The table lists the defect formation energy and outward shift of the neighbours of 10 oxygen vacancies. We calculate all values with PBE in VASP.

<table>
<tr><th>crystal</th><th>crystal structure</th><th>defect</th><th>defect formation energy (eV)</th><th>mean outward shift of neighbours (Å)</th></tr>
<tr><td>Ta2O5</td><td>C2/m</td><td>O vacancy (site 2 of 3), cell of 27 atoms</td><td>6.014</td><td>-0.18</td></tr>
<tr><td>ZrHf3O8</td><td>I-42m</td><td>O vacancy (next to 1 Hf and 1 Zr), cell of 23 atoms</td><td>5.976</td><td>-0.08</td></tr>
<tr><td>La2O3</td><td>P6/mmm</td><td>O vacancy, cell of 29 atoms</td><td>5.823</td><td>0.10</td></tr>
<tr><td>MgZnAl4O8</td><td>F-43m</td><td>O vacancy (next to 3 Al and 1 Zn), cell of 27 atoms</td><td>5.592</td><td>-0.09</td></tr>
<tr><td>MgZnO2</td><td>R3m</td><td>O vacancy (next to 1 Mg and 3 Zn), +3% biaxial strain in the (0001) plane, cell of 27 atoms</td><td>4.356</td><td>-0.08</td></tr>
<tr><td>HfSn3O8</td><td>P2/m</td><td>O vacancy (site 4 of 4), cell of 23 atoms</td><td>4.212</td><td>0.01</td></tr>
<tr><td>Ga3InO6</td><td>Cm</td><td>O vacancy (site 4 of 6), cell of 29 atoms</td><td>4.070</td><td>0.06</td></tr>
<tr><td>GeSnO4</td><td>Pmn2_1</td><td>O vacancy (next to 3 Sn), cell of 23 atoms</td><td>3.638</td><td>-0.01</td></tr>
<tr><td>ZnCdO2</td><td>R3m</td><td>O vacancy (next to 1 Cd and 3 Zn), cell of 27 atoms</td><td>3.055</td><td>0.04</td></tr>
<tr><td>Hf3WO8</td><td>Amm2</td><td>O vacancy (site 6 of 6), cell of 23 atoms</td><td>2.493</td><td>-0.16</td></tr>
</table>

Sorting the crystals by defect formation energy does not bring the outward shift of the neighbours into any clear order. The defect formation energy ranges from 2.493 eV for the O vacancy in Hf3WO8 up to 6.014 eV for the O vacancy in Ta2O5.

The defect energies assume neutral defects and atoms exchanged with the pure elements.